**Calculated bulk modulus and minimum optical phonon frequency for crystals of space group I-42m**

For each of 14 crystals of space group I-42m, the following table gives the bulk modulus and minimum optical phonon frequency as calculated with MACE-MPA-0 in MACE.

| crystal | bulk modulus (GPa) | min. optical phonon at Γ (cm⁻¹) |
|---|---|---|
| Be3HgO4 | 152 | 140.9 |
| NiP4C3 | 120 | 138.2 |
| LiMg2InS4 | 47 | 104.2 |
| Mg2AlCuS4 | 63 | 81.7 |
| Mg2ScCuS4 | 59 | 81.2 |
| NiSn3P4 | 68 | 64.2 |
| In2CdGeP4 | 67 | 62.2 |
| Mg2ZnCdSe4 | 46 | 56.5 |
| Mg2GaCuTe4 | 41 | 55.4 |
| Cu3PTe4 | 48 | 54.5 |
| NaMn2InTe4 | 31 | 43.7 |
| Cu3BiTe4 | 40 | 41.4 |
| Zn2AlAgTe4 | 41 | 38.3 |
| In2CdGeBi4 | 32 | 19.7 |

Across the table, the bulk modulus ranges from 31 GPa for NaMn2InTe4 to 152 GPa for Be3HgO4. There is a general tendency for the minimum optical phonon frequency to be higher where the bulk modulus is higher. One deviation concerns In2CdGeP4 and LiMg2InS4, where the bulk modulus is higher for In2CdGeP4 (67 GPa, compared with 47 GPa for LiMg2InS4) but the minimum optical phonon frequency of In2CdGeP4 (62.2 cm⁻¹) is lower than that of LiMg2InS4 (104.2 cm⁻¹).

Calculations of this kind do not show whether all of these crystals can be made, and some of them exist only on paper.